Elastic constant C44 and density of states near the Fermi level across crystals of two elements

7 crystals of two elements listed. Their elastic constant C44 and density of states near the Fermi level were calculated with r2SCAN, run in the unnamed plane-wave code.

```
crystal              C44 (GPa)  DOS within 0.2 eV of the Fermi level (states/eV per atom)
ZrC (rock salt)          165.5                                                      0.134
Nb5Se4 (I4/m)             74.2                                                      0.513
CdAu (CsCl type)          42.9                                                      0.235
AlRh (P3m1)               42.3                                                      0.642
ThMg2 (cubic Laves)       16.9                                                      0.841
YTe (rock salt)           10.4                                                      0.571
Li2F (CdI2 type)           4.1                                                      0.122
```

Elastic constant C44 shows no clear dependence on density of states near the Fermi level in these rows. Density of states near the Fermi level runs from 0.122 states/eV per atom for Li2F up to 0.841 states/eV per atom for ThMg2.